Computed densities of crystals that contain mercury

Using PW91 in GPAW 26.7.0, we calculated the densities of 8 crystals that contain mercury, which the table below summarizes. Mean atomic masses are obtained from the formula and are not results of the calculations.

```
crystal       structure  density (g/cm³)  mean atomic mass (u)
Al2HgS4          spinel             4.52                  54.7
HgS            wurtzite             7.14                 116.3
HgO            wurtzite             9.74                 108.3
HgTe           wurtzite             7.43                 164.1
Mg3HgSeS3          P3m1             3.75                  56.1
Cd3HgSeS3          P3m1             5.48                  89.1
Hg2Pt      antifluorite            14.30                 198.8
ZnHgSiSe4           I-4             5.39                  87.1
```

Where the mean atomic mass is higher, the density is usually higher too. Compared with HgO, HgS has a higher mean atomic mass (116.3 u against 108.3 u) but a lower density (7.14 g/cm³ against 9.74 g/cm³), contrary to the trend. The lower density of HgS follows from its larger volume per atom: 27.04 Å³ for HgS and 18.46 Å³ for HgO. This outweighs its heavier atoms.